Below are 11 silicon vacancies with their maximum shift of a host atom and outward shift of the neighbours. All values were calculated with Tersoff using LAMMPS.

| crystal | crystal structure | defect | max. shift of a host atom (Å) | mean outward shift of neighbours (Å) |
|---|---|---|---|---|
| Si5Ge3 | Cm | Si vacancy (site 4 of 5), cell of 31 atoms | 0.21 | 0.147 |
| Si11C | Cm | Si vacancy (site 2 of 11), cell of 35 atoms | 0.18 | −0.055 |
| SiGe | Cm | Si vacancy (site 1 of 6), cell of 35 atoms | 0.77 | −0.231 |
| SiGe7 | R3 | Si vacancy, cell of 31 atoms | 1.10 | −0.347 |
| Si7Ge5 | R3 | Si vacancy (next to 1 Ge and 3 Si), cell of 23 atoms | 0.24 | 0.224 |
| Si4Ge | R3m | Si vacancy (site 3 of 8), cell of 29 atoms | 0.24 | 0.147 |
| Si4C | C2/m | Si vacancy (site 2 of 4), cell of 29 atoms | 0.66 | −0.366 |
| Si3Ge5 | P-43m | Si vacancy, cell of 31 atoms | 0.14 | 0.144 |
| Si5Ge | I-4m2 | Si vacancy (site 3 of 3), cell of 29 atoms | 0.53 | −0.091 |
| Si7Ge3 | Cm | Si vacancy (site 1 of 7), cell of 29 atoms | 1.15 | −0.447 |
| Si9Ge | R3m | Si vacancy (site 1 of 9), cell of 29 atoms | 2.51 | −0.621 |

Of all entries, the Si vacancy in Si9Ge has the largest maximum shift of a host atom, at 2.51 Å, and the Si vacancy in Si3Ge5 the smallest, at 0.14 Å. Where the outward shift of the neighbours is larger, the maximum shift of a host atom is mostly smaller. The Si vacancy in Si7Ge5 goes against this: its outward shift of the neighbours is larger than that of the Si vacancy in Si3Ge5 (0.224 Å against 0.144 Å), yet its maximum shift of a host atom is larger (0.24 Å against 0.14 Å).